Computed values for crystals that contain yttrium: formation energy, density and onset of strong absorption

What follows is a table of 7 crystals that contain yttrium. The formation energy, density and onset of strong absorption given for each were calculated in VASP with r2SCAN.

| crystal | structure | formation energy (eV/atom) | density (g/cm³) | onset of absorption above 10 per μm (eV) |
|---|---|---|---|---|
| LuYN2 | P-3m1 | -2.06 | 8.63 | 1.25 |
| YCuS2 | P-4m2 | -1.41 | 3.88 | 2.51 |
| YScC3N6 | Cm | -0.93 | 3.23 | 3.45 |
| Y2TaNbO8 | P2 | -3.56 | 6.54 | 4.78 |
| LaYAl2O6 | P-3m1 | -3.47 | 4.98 | 5.13 |
| LaYAl2O6 | P4/mmm | -3.63 | 6.03 | 5.19 |
| YAlO3 | cubic perovskite | -3.58 | 5.46 | 5.24 |

A higher onset of strong absorption mostly goes together with a lower formation energy in this table, although some crystals depart from this. YScC3N6 is an exception: its onset of strong absorption is higher than that of LuYN2 (3.45 eV against 1.25 eV), yet its formation energy is higher, -0.93 eV/atom against -2.06 eV/atom. The highest onset of strong absorption in the table belongs to YAlO3 (5.24 eV), the lowest to LuYN2 (1.25 eV). The 4 crystals that contain oxygen have a mean onset of strong absorption of 5.08 eV, the others one of 2.40 eV.